Table of band gaps for crystals of space group R-3m

The values in this table are calculated band gaps for 9 crystals of space group R-3m, obtained with revTPSS as implemented in VASP 6.6.1. Before these calculations, all structures had been relaxed with PBE. Unlike the other columns, the mean atomic mass follows directly from each formula.

```
crystal     mean atomic mass (u)  band gap (eV)
BaAu4Sb2                   167.0          0.000
Al3Ni                       34.9          0.000
Li2Ti3NbO8                  27.0          0.000
KLaCl4                      53.3          4.364
NaYF4                       31.3          7.089
RbLaCl4                     61.0          4.390
CsLaCl4                     68.9          4.370
Mg3ZnO4                     25.3          3.114
CuAuO2                      73.1          0.000
```

Going down the group, the band gap does not move in one direction: KLaCl4 4.364 eV, RbLaCl4 4.390 eV, CsLaCl4 4.370 eV. No clear connection between the band gap and the mean atomic mass appears in these data. The mean band gap is 4.375 eV for the 3 crystals that contain chlorine and 1.701 eV for the others.